Listed below are the mean nearest-neighbour distance, longitudinal speed of sound, transverse speed of sound and Young's modulus of 8 crystals of space group R3m. All values were obtained from MACE-MPA-0 calculations in MACE 0.3.16.

```
crystal       mean nearest-neighbour distance (Å)  longitudinal speed of sound (km/s)  transverse speed of sound (km/s)  Young's modulus (GPa)
InBiSbAs                                     2.98                                 2.8                             1.245                     33
Cd3Hg2Te3Se2                                 2.78                                 2.9                             1.447                     35
Cd2TeSe                                      2.75                                 3.2                             1.553                     35
AlGaIn3As5                                   2.56                                 4.2                             2.150                     61
Al4Bi3AsO12                                  1.92                                 4.8                             2.265                     98
YSc2Al2Sb5                                   2.91                                 4.2                             2.293                     73
Ni2MoSi3                                     2.34                                 6.3                             2.857                    133
GaBP2                                        2.08                                 6.5                             3.513                    119
```

Crystals with a higher transverse speed of sound tend to have a higher longitudinal speed of sound, although not without exception. YSc2Al2Sb5 and Al4Bi3AsO12 do not follow this trend. YSc2Al2Sb5 has the higher transverse speed of sound (2.293 km/s against 2.265 km/s), but its longitudinal speed of sound is lower (4.2 km/s against 4.8 km/s). Among the listed crystals, the transverse speed of sound is highest for GaBP2 (3.513 km/s) and lowest for InBiSbAs (1.245 km/s).